**Point defects in crystals that contain tin: calculated distance to the site's neighbours, change in volume per atom and density of states near the Fermi level**

For 11 point defects in crystals that contain tin, the distance to the site's neighbours, change in volume per atom and density of states near the Fermi level given below were obtained from PBEsol calculations performed with GPAW 26.7.0.

| crystal | crystal structure | defect | mean distance to neighbours (Å) | change in volume (%) | DOS within 0.4 eV of the Fermi level (states/eV per atom) |
|---|---|---|---|---|---|
| Cu5Sn2Te7 | C2 | 20% In | 2.8229 | 7.67 | 0.315 |
| Cu3Sn | Pmmn | 16.7% Ag | 2.8060 | 5.54 | 0.255 |
| Ge3Sn | R3m | Bi-doped, cell of 28 atoms | 2.8221 | 3.07 | 0.151 |
| Si2Ge3Sn2C | R3m | Bi-doped, cell of 32 atoms | 2.7030 | 2.44 | 0.166 |
| TaSiSnC | Pmm2 | 12.5% Al | 3.0450 | 1.55 | 0.453 |
| SiSnC2 | R3m | Bi-doped, cell of 28 atoms | 2.2158 | 0.88 | 0.141 |
| CdSn2As2 | R-3m | 14.3% Mg | 2.8426 | −0.13 | 0.308 |
| CuAu2Sn3 | P-3m1 | 25% Ag | 2.7914 | −0.16 | 0.348 |
| Si4SnC | P3m1 | O-doped, −1.6% biaxial strain in the (0001) plane, cell of 24 atoms | 2.4914 | −0.81 | 0.231 |
| RuSn2 | I4/mcm | 6.25% As | 3.1722 | −1.15 | 0.591 |
| Si2GeSnC2 | P3m1 | 25% As | 2.0457 | −1.41 | 0.151 |

The density of states near the Fermi level is highest for RuSn2 with 6.25% As (0.591 states/eV per atom) and lowest for Bi-doped SiSnC2 (0.141 states/eV per atom). In general, a higher density of states near the Fermi level is accompanied by a larger distance to the site's neighbours. An exception is O-doped Si4SnC: its density of states near the Fermi level (0.231 states/eV per atom) is higher than that of Bi-doped Ge3Sn (0.151 states/eV per atom), yet its distance to the site's neighbours (2.4914 Å) is smaller than that of Bi-doped Ge3Sn (2.8221 Å). CuAu2Sn3 with 25% Ag and CdSn2As2 with 14.3% Mg likewise do not follow the tendency. With 0.348 states/eV per atom, the density of states near the Fermi level of CuAu2Sn3 with 25% Ag is higher than the 0.308 states/eV per atom of CdSn2As2 with 14.3% Mg, but its distance to the site's neighbours (2.7914 Å) is smaller than that of CdSn2As2 with 14.3% Mg (2.8426 Å). The 3 crystals that contain germanium have a mean density of states near the Fermi level of 0.156 states/eV per atom, compared with 0.330 states/eV per atom for the remainder.